**Crystals that contain molybdenum: Fermi velocity, density, density of states near the Fermi level and volume per atom**

Calculations with LDA in ABINIT gave Fermi velocity, density, density of states near the Fermi level and volume per atom for 7 crystals that contain molybdenum, as tabulated below.

<table>
<tr><th>crystal</th><th>structure</th><th>mean Fermi velocity (×10⁵ m/s)</th><th>density (g/cm³)</th><th>DOS within 0.2 eV of the Fermi level (states/eV per atom)</th><th>volume per atom (Å³)</th></tr>
<tr><td>ZrMoC2</td><td>P-6m2</td><td>4.42</td><td>8.0</td><td>0.20</td><td>11.004</td></tr>
<tr><td>HfMoC2</td><td>P-3m1</td><td>3.40</td><td>10.9</td><td>0.39</td><td>11.377</td></tr>
<tr><td>MoP</td><td>WC type</td><td>6.39</td><td>7.6</td><td>0.38</td><td>13.923</td></tr>
<tr><td>AgMo3</td><td>P4/mmm</td><td>5.51</td><td>10.7</td><td>0.78</td><td>15.371</td></tr>
<tr><td>TaMo3</td><td>Cmmm</td><td>7.30</td><td>12.5</td><td>0.47</td><td>15.524</td></tr>
<tr><td>NbWMo2</td><td>Heusler</td><td>6.93</td><td>12.5</td><td>0.49</td><td>15.582</td></tr>
<tr><td>TaNbMo2</td><td>Heusler</td><td>8.31</td><td>12.1</td><td>0.57</td><td>15.962</td></tr>
</table>

- Volume per atom and density tend to rise together: where volume per atom is larger, density is usually higher.
- Compare TaNbMo2 and TaMo3: TaNbMo2 has the larger volume per atom (15.962 Å³, 15.524 Å³), yet its density of 12.1 g/cm³ is lower than that of TaMo3, 12.5 g/cm³.
- The relation used here is density = 1.6605 × (mean atomic mass in u) / (volume per atom in Å³), with the result in g/cm³.